**Table of shear modulus and transverse speed of sound for crystals that contain arsenic**

The following table covers 15 crystals that contain arsenic. The shear modulus and transverse speed of sound given there were calculated in UPET 0.3.1 with PET-OMat-S.

| crystal | shear modulus (GPa) | transverse speed of sound (km/s) |
|---|---|---|
| RuAsN (Pmn2_1) | 135.10 | 4.048 |
| OsAsP (P2_12_12) | 114.77 | 3.370 |
| TaNb2AsP2 (Cm) | 102.41 | 3.496 |
| In2WMoAs2 (C2/m) | 50.19 | 2.241 |
| Ga4SbAsP2 (Cm) | 39.07 | 2.880 |
| GaIn4As3P2 (Imm2) | 30.13 | 2.453 |
| Al3In3Sb2AsP3 (Pmm2) | 28.66 | 2.571 |
| In2AsP (R3m) | 28.48 | 2.394 |
| In2CdSnAs3P (Cm) | 25.23 | 2.209 |
| GaCdAsSe (R3m) | 24.59 | 2.166 |
| Al2In2Sb3As (Fmm2) | 24.56 | 2.264 |
| GaIn3Sb2As2 (Pmm2) | 22.07 | 2.035 |
| Ge2SnPbAs2P2 (Cm) | 20.83 | 1.820 |
| GaIn5Sb5As (Cm) | 19.49 | 1.905 |
| ScAlAs2 (P3m1) | 12.86 | 1.912 |

At 4.048 km/s, the transverse speed of sound of RuAsN is the highest in the table. That of Ge2SnPbAs2P2, at 1.820 km/s, is the lowest. Crystals with a higher transverse speed of sound tend, on the whole, to have a higher shear modulus as well. For Al3In3Sb2AsP3 and In2WMoAs2 the tendency is reversed. The transverse speed of sound is 2.571 km/s for Al3In3Sb2AsP3 and 2.241 km/s for In2WMoAs2, while the shear modulus is 28.66 GPa and 50.19 GPa, so that the shear modulus of Al3In3Sb2AsP3 is lower despite its higher transverse speed of sound.